**Calculated values of transverse speed of sound and elastic constant C11 for crystals that contain phosphorus**

For 15 crystals that contain phosphorus, the following table gives the transverse speed of sound and elastic constant C11. These values come from calculations with LDA, carried out in VASP 6.6.1.

| crystal | structure | transverse speed of sound (km/s) | C11 (GPa) |
|---|---|---|---|
| MgBe2P2 | P-3m1 | 4.986 | 210.09 |
| AlB3As2P2 | R3m | 4.938 | 266.38 |
| Al2PN | P-4m2 | 4.639 | 203.46 |
| NbP | I4_1md | 4.120 | 357.61 |
| LiZnP | half-Heusler | 3.900 | 144.61 |
| Ga4PN3 | P-43m | 3.895 | 230.78 |
| Al2AsP | R3m | 3.752 | 149.49 |
| GaP | zinc blende | 3.622 | 141.86 |
| WP | WC type | 3.514 | 404.23 |
| Ga3AsP2 | I-4m2 | 3.337 | 164.01 |
| Al4Sb2AsP | I-4 | 3.065 | 100.88 |
| GaIn2P3 | I-4m2 | 2.869 | 135.36 |
| AlIn4As2P3 | R3m | 2.613 | 119.68 |
| In2AsP | P3m1 | 2.377 | 108.85 |
| NaPF4 | R-3m | 2.138 | 106.72 |

Of all the crystals in the table, WP has the highest elastic constant C11, at 404.23 GPa, whereas Al4Sb2AsP has the lowest elastic constant C11, at 100.88 GPa. If we order the crystals by transverse speed of sound, we see that those with a higher transverse speed of sound mostly also have a higher elastic constant C11, though not in every case. Compare Al2PN with WP: Al2PN has the higher transverse speed of sound, 4.639 km/s against 3.514 km/s, while its elastic constant C11 of 203.46 GPa is lower than the 404.23 GPa of WP. Likewise, MgBe2P2 has a higher transverse speed of sound than NbP, at 4.986 km/s compared with 4.120 km/s, and yet the elastic constant C11 of MgBe2P2 (210.09 GPa) is lower than that of NbP (357.61 GPa).